For 15 crystals of four elements, the effective electron mass and mean nearest-neighbour distance were calculated with PBEsol using VASP, and the results are given below.

```json
[
  {"crystal": "Na2InAgF6 (Fm-3m)", "electron mass (mₑ)": 0.5, "mean nearest-neighbour distance (Å)": 2.301},
  {"crystal": "ScGaIn6O12 (R3)", "electron mass (mₑ)": 0.2, "mean nearest-neighbour distance (Å)": 2.077},
  {"crystal": "K10Au2AsP3 (P3m1)", "electron mass (mₑ)": 0.3, "mean nearest-neighbour distance (Å)": 2.920},
  {"crystal": "Si2GeSn3N8 (Imm2)", "electron mass (mₑ)": 0.2, "mean nearest-neighbour distance (Å)": 1.948},
  {"crystal": "Sr2ZrHfO6 (P4/mbm)", "electron mass (mₑ)": 0.7, "mean nearest-neighbour distance (Å)": 2.175},
  {"crystal": "BaCaSn2O6 (Pm)", "electron mass (mₑ)": 0.2, "mean nearest-neighbour distance (Å)": 2.157},
  {"crystal": "KTlPb2I6 (Amm2)", "electron mass (mₑ)": 0.4, "mean nearest-neighbour distance (Å)": 3.242},
  {"crystal": "Ca2HfGeO6 (Fm-3m)", "electron mass (mₑ)": 0.4, "mean nearest-neighbour distance (Å)": 2.061},
  {"crystal": "LuBi2ClO4 (P4/mmm)", "electron mass (mₑ)": 0.2, "mean nearest-neighbour distance (Å)": 2.373},
  {"crystal": "Hf2SiSnO8 (Immm)", "electron mass (mₑ)": 0.4, "mean nearest-neighbour distance (Å)": 1.907},
  {"crystal": "Ca3CdI2N2 (Cmm2)", "electron mass (mₑ)": 0.4, "mean nearest-neighbour distance (Å)": 2.424},
  {"crystal": "Zn2AlIn3O8 (R-3m)", "electron mass (mₑ)": 0.2, "mean nearest-neighbour distance (Å)": 2.008},
  {"crystal": "BaCaZr2O6 (Imm2)", "electron mass (mₑ)": 0.9, "mean nearest-neighbour distance (Å)": 2.169},
  {"crystal": "Na4SeSO8 (F222)", "electron mass (mₑ)": 0.7, "mean nearest-neighbour distance (Å)": 1.795},
  {"crystal": "La2TiGeO7 (Cmc2_1)", "electron mass (mₑ)": 2.8, "mean nearest-neighbour distance (Å)": 1.973}
]
```

The mean nearest-neighbour distance of KTlPb2I6, 3.242 Å, is the largest value in the table, and that of Na4SeSO8, 1.795 Å, is the smallest. In this table, the effective electron mass and the mean nearest-neighbour distance show no clear relation.